The table below lists the mean nearest-neighbour distance and maximum zone-centre phonon frequency without LO shift of 8 crystals that contain aluminium, all of which I calculated with PBE in VASP 6.6.1.

```
crystal      structure  mean nearest-neighbour distance (Å)  max. phonon at Γ, no LO shift (cm⁻¹)
AlGa3In2Sb6       P3m1                               2.7200                                   305
Al5InSb6          P31m                               2.7082                                   304
Al5InAs6          P31m                               2.4930                                   348
CaAl2Si2         P-3m1                               2.6203                                   373
Al2Ga2InSb5        R3m                               2.7082                                   310
LiAlS2             R3m                               2.2425                                   553
AlCo2Ni           Pmmm                               2.4892                                   316
TaAlB4            Pmmm                               1.9615                                   958
```

- Of all the crystals in the table, AlGa3In2Sb6 has the largest mean nearest-neighbour distance (2.7200 Å) and TaAlB4 the smallest (1.9615 Å).
- In general I found that a higher maximum zone-centre phonon frequency without LO shift goes together with a smaller mean nearest-neighbour distance, but not in every case.
- For CaAl2Si2 and AlCo2Ni, the relation is reversed. The maximum zone-centre phonon frequency without LO shift of CaAl2Si2 is higher (373 cm⁻¹ against 316 cm⁻¹), but its mean nearest-neighbour distance is larger (2.6203 Å against 2.4892 Å).